Table of band gaps for crystals that contain arsenic

For 15 crystals that contain arsenic, the table reports the band gaps as calculated with LDA in Quantum ESPRESSO. The calculations use crystal structures relaxed beforehand with another method, r2SCAN. The mean atomic mass listed here derives from the formula and needs no calculation.

| crystal | band gap (eV) | mean atomic mass (u) |
|---|---|---|
| WAs2 (I4/mcm) | 0.00 | 111.23 |
| In3SbAsP (Cm) | 0.00 | 95.35 |
| In7As6P (R3m) | 0.00 | 91.73 |
| Al3GaIn2Sb3As3 (Cm) | 0.00 | 80.86 |
| Ga5As4P (Imm2) | 0.47 | 67.93 |
| CoAs (NiAs type) | 0.00 | 66.93 |
| Ga4As3P (P-43m) | 0.55 | 66.83 |
| Ag3AsO3 (R3c) | 1.74 | 63.79 |
| MgSnAsP (R3m) | 0.00 | 62.23 |
| CaCuAs (I4_1md) | 0.00 | 59.52 |
| Al4SbAs3 (P-43m) | 0.62 | 56.81 |
| Ga4AsP3 (Pm) | 0.96 | 55.84 |
| B3SbAs2 (Imm2) | 0.79 | 50.67 |
| GaB5As6 (Pmm2) | 0.32 | 47.78 |
| Li2SbAsO6 (R3) | 3.30 | 30.66 |

A larger band gap generally goes along with a lower mean atomic mass in this table, although the trend is not strict. Compared with GaB5As6, Ag3AsO3 has a larger band gap (1.74 eV against 0.32 eV) and still a mean atomic mass that is higher (63.79 u against 47.78 u).